Calculations with PBE in Quantum ESPRESSO gave Fermi velocity and lattice parameter a for 18 crystals of the NiAs type, as tabulated below.

\begin{tabular}{lrr}
\hline
crystal & mean Fermi velocity (×10⁵ m/s) & a (Å) \\
\hline
MgAu & 10.209 & 4.243 \\
NiBi & 5.882 & 4.183 \\
TcN & 5.390 & 2.807 \\
CoTe & 3.337 & 3.933 \\
MoAs & 5.033 & 3.347 \\
NiTe & 4.626 & 4.051 \\
ZrGe & 3.937 & 3.811 \\
HfSi & 4.772 & 3.741 \\
NbS & 2.865 & 3.320 \\
PdGe & 8.302 & 3.702 \\
PtPb & 7.393 & 4.387 \\
NiSe & 3.974 & 3.699 \\
AlCu & 8.719 & 2.780 \\
TiS & 2.683 & 3.258 \\
ScTe & 3.298 & 4.132 \\
LaBi & 3.374 & 4.653 \\
GaP & 7.289 & 3.612 \\
InBi & 7.809 & 4.373 \\
\hline
\end{tabular}

- Knowing Fermi velocity gives no clear indication of lattice parameter a for these crystals.
- Mean lattice parameter a is 4.403 Å for the 3 crystals that contain bismuth and 3.655 Å for the rest.
- Of all entries, LaBi shows the largest lattice parameter a and AlCu the smallest: 4.653 Å against 2.780 Å.